For this numerical experiment the change in volume per atom and distance to the site's neighbours of 20 silicon-doped crystals were calculated with MACE-MPA-0, using MACE, and the results are collected in the following table.

```
crystal     crystal structure                                                               defect  change in volume (%)  mean distance to neighbours (Å)
ZrTiO4                  I-4m2                                           Si-doped, cell of 30 atoms                 -2.49                           1.8546
AlGa2In3P6               P31m                                           Si-doped, cell of 36 atoms                 -2.13                           2.3012
CdTe              zinc blende                                           Si-doped, cell of 32 atoms                 -1.68                           2.5954
InP                 rock salt                                           Si-doped, cell of 32 atoms                 -1.55                           2.4657
InAlSb2                    Cm                                           Si-doped, cell of 36 atoms                 -1.54                           3.2204
ZrCoSb           half-Heusler                                           Si-doped, cell of 24 atoms                 -1.53                           2.5838
Cu2AuAsS4               P-42m                                           Si-doped, cell of 32 atoms                 -1.33                           2.1820
Al2O3                    R-3c                                           Si-doped, cell of 40 atoms                 -0.52                           1.8380
Al3InO6                    R3                                           Si-doped, cell of 40 atoms                 -0.42                           1.8567
Al2Os                  I4/mmm  Si-doped, −1.6% biaxial strain in the (001) plane, cell of 48 atoms                 -0.39                           2.7786
ZnSnAs2                 I-42d                                           Si-doped, cell of 32 atoms                 -0.36                           2.4894
AlPt3              Cu3Au type                                           Si-doped, cell of 32 atoms                 -0.33                           2.7604
Ga3As2P                  Pmm2                                           Si-doped, cell of 24 atoms                 -0.26                           2.3979
Al2GaN3                  P3m1                                           Si-doped, cell of 24 atoms                  0.08                           1.8071
SnP                 rock salt                                           Si-doped, cell of 32 atoms                  0.26                           2.7856
BaAgAs               P6_3/mmc                                           Si-doped, cell of 24 atoms                  0.31                           2.6022
In2AsP                   R-3m                                           Si-doped, cell of 28 atoms                  0.48                           2.8069
BaCd2P2                 P-3m1                                           Si-doped, cell of 30 atoms                  0.78                           2.7451
Y2O3                     Ia-3                                           Si-doped, cell of 40 atoms                  2.24                           2.4975
BN                   wurtzite                                           Si-doped, cell of 36 atoms                  3.11                           1.6915
```

Of all the crystals listed, Si-doped BN shows the largest change in volume per atom (3.11 %) and Si-doped ZrTiO4 the smallest (-2.49 %). No evident connection between the distance to the site's neighbours and the change in volume per atom can be read from the table. Si-doped InP and Si-doped Y2O3 have nearly the same distance to the site's neighbours, 2.4657 Å and 2.4975 Å, but clearly different values of change in volume per atom, namely -1.55 % and 2.24 %.